For 10 crystals of space group P2_1/c, the effective hole mass, band gap and formation energy were calculated in VASP 6.6.1 with PBEsol. The results are tabulated here.

```
crystal    hole mass (mₑ)  band gap (eV)  formation energy (eV/atom)
RuSbS               0.592           0.93                       -0.53
InAgBr4             0.960           0.68                       -0.76
PbS2O5              1.549           3.62                       -1.28
Bi2O3               1.258           2.13                       -1.29
Sn2O3               1.576           1.21                       -1.58
ZrTiPb2O6           0.584           1.32                       -2.47
YNbO4               4.275           2.18                       -3.20
YTaO4               3.413           2.73                       -3.30
CaSc2ZrO6           1.143           3.22                       -3.33
HfO2                2.551           3.96                       -3.69
```

Of all entries, RuSbS shows the highest formation energy (-0.53 eV/atom) and HfO2 the lowest formation energy (-3.69 eV/atom). A larger band gap mostly goes with a lower formation energy in this table. PbS2O5 has a larger band gap than ZrTiPb2O6 (3.62 eV against 1.32 eV). Its formation energy is nevertheless higher: -1.28 eV/atom against -2.47 eV/atom.